Listed are 8 sheets that contain selenium with their layer spacing, mean nearest-neighbour distance and interlayer binding energy, as calculated in VASP with rev-vdW-DF2.

| crystal | form | layer spacing (Å) | mean nearest-neighbour distance (Å) | binding energy of the two layers (J/m²) |
|---|---|---|---|---|
| Bi2Te2Se | parallel, Te over Se | 11.155 | 3.034 | 0.18 |
| Ge2BiSbSe5 | parallel, Se over Se | 17.116 | 2.823 | 0.19 |
| Sc2GeTe2Se2 | turned 180°, Se over Te | 14.666 | 2.721 | 0.20 |
| GaSe | parallel, Se over Ga | 7.997 | 2.468 | 0.25 |
| GeSe | parallel, Ge over Ge | 4.606 | 2.562 | 0.25 |
| GeSb2Se4 | parallel, Se over a deeper Se | 13.110 | 2.788 | 0.35 |
| MoTeSe | parallel, Te over a hollow | 6.744 | 2.610 | 0.37 |
| NbTeSe | turned 180°, Se over a hollow | 6.533 | 2.673 | 0.45 |

At the top of the range in mean nearest-neighbour distance stood Bi2Te2Se with 3.034 Å, and at the bottom GaSe with 2.468 Å. Where the layer spacing was larger, the mean nearest-neighbour distance was mostly larger too. Sc2GeTe2Se2 and Bi2Te2Se did not fit the tendency. Sc2GeTe2Se2 had the larger layer spacing, 14.666 Å against 11.155 Å, and still the smaller mean nearest-neighbour distance, 2.721 Å against 3.034 Å. The tendency also failed for GaSe compared with NbTeSe: the layer spacing was 7.997 Å for GaSe and 6.533 Å for NbTeSe, so GaSe had the larger layer spacing, but the mean nearest-neighbour distance of GaSe (2.468 Å) was smaller than that of NbTeSe (2.673 Å).